Here are 8 tellurium-doped crystals together with their maximum gap near the Fermi level and distance to the site's neighbours. These values are calculated, not measured: the method is HSE06, and the program is the unnamed code.

| crystal | crystal structure | defect | max. gap near the Fermi level (eV) | mean distance to neighbours (Å) |
|---|---|---|---|---|
| PbTiO3 | P4mm | Te-doped, cell of 40 atoms | 3.251 | 2.0634 |
| MgPSe3 | – | Te-doped, sheet, cell of 40 atoms | 2.915 | 2.4107 |
| CdS | wurtzite | Te-doped, cell of 48 atoms | 1.310 | 2.8448 |
| Ge3N4 | P6_3/m | Te-doped, cell of 28 atoms | 2.108 | 2.0822 |
| Mo3Se4 | R-3 | Te-doped, cell of 28 atoms | 1.431 | 2.7188 |
| Ga4CdSb4Se | R3m | Te-doped, cell of 30 atoms | 0.579 | 2.7673 |
| WO3 | P4/ncc | Te-doped, cell of 32 atoms | 2.190 | 1.8805 |
| ZnAg2SnS4 | I-42m | Te-doped, cell of 32 atoms | 0.983 | 2.7237 |

Reading down the distance to the site's neighbours column, Te-doped CdS has the largest value at 2.8448 Å, and Te-doped WO3 has the smallest at 1.8805 Å. Now compare maximum gap near the Fermi level with distance to the site's neighbours. On the whole, the crystals with a larger maximum gap near the Fermi level are the ones whose distance to the site's neighbours is smaller. Compare Te-doped PbTiO3 and Te-doped WO3. Te-doped PbTiO3 has the larger maximum gap near the Fermi level, 3.251 eV against 2.190 eV. But its distance to the site's neighbours, 2.0634 Å, is larger than the 1.8805 Å of Te-doped WO3.